For each of 6 crystals of space group I-4m2, we calculated the band gap and effective hole mass with r2SCAN, using VASP. All calculations start from structures previously relaxed with PBEsol.

\begin{tabular}{lrr}
\hline
crystal & band gap (eV) & hole mass (mₑ) \\
\hline
ZrSi2GeO8 & 2.2 & 2.0 \\
Al5Sb2P3 & 1.2 & 0.3 \\
LaV2BiO8 & 3.3 & 1.6 \\
AlGa2AsP2 & 1.8 & 0.2 \\
AlB2PN2 & 1.3 & 0.4 \\
Si4Ge5Sn & 0.4 & 0.1 \\
\hline
\end{tabular}

Sorting the table by effective hole mass shows the band gap mostly increasing along with it. ZrSi2GeO8 goes against the trend when set beside LaV2BiO8. Its effective hole mass is larger, 2.0 mₑ against 1.6 mₑ, while its band gap is smaller, 2.2 eV against 3.3 eV.